Calculated band gap, lattice parameter b, density and lattice parameter a of crystals of space group Pca2_1

The following table collects calculated values of the band gap, lattice parameter b, density and lattice parameter a for 7 crystals of space group Pca2_1. Each value was obtained with PBE, as implemented in the unnamed code.

| crystal | band gap (eV) | b (Å) | density (g/cm³) | a (Å) |
|---|---|---|---|---|
| HfO2 | 4.4 | 5.0692 | 10.213 | 5.29 |
| ZrO2 | 3.9 | 5.0981 | 5.880 | 5.32 |
| TiS2 | 0.4 | 5.8834 | 3.537 | 6.08 |
| HfS2 | 1.2 | 6.0766 | 6.723 | 6.39 |
| ZrS2 | 1.0 | 6.1193 | 4.237 | 6.44 |
| LiSiNO | 5.3 | 6.4105 | 2.688 | 5.23 |
| ZnSnN2 | 0.0 | 6.8700 | 6.260 | 5.90 |

The lattice parameter a ranges from 5.23 Å for LiSiNO to 6.44 Å for ZrS2. A larger lattice parameter a usually goes together with a smaller band gap in this table. The tendency does not hold for HfS2 and ZnSnN2: HfS2 has the larger lattice parameter a, 6.39 Å against 5.90 Å, but a larger band gap, 1.2 eV against 0.0 eV. The 3 crystals that contain oxygen have a mean lattice parameter a of 5.28 Å. For the others, the mean is 6.20 Å.